The table lists the band gaps of 7 crystals with the rock-salt structure that contain lead, calculated with PBE in the unnamed plane-wave code. The mean atomic mass follows directly from the formula and was not calculated.

```
crystal	mean atomic mass (u)	band gap (eV)
WPb	195.52	0.00
PbB	109.00	0.00
TaPb	194.07	0.00
PbO	111.60	0.41
PbSe	143.09	0.43
PbS	119.63	0.49
PbTe	167.40	0.83
```

There is no clear relation between the band gap and the mean atomic mass of these crystals. Along PbO 0.41 eV, PbS 0.49 eV, PbSe 0.43 eV, PbTe 0.83 eV, where one element is replaced by the next in its group, the band gap goes up and down.

PBE band gaps: usually smaller than measured.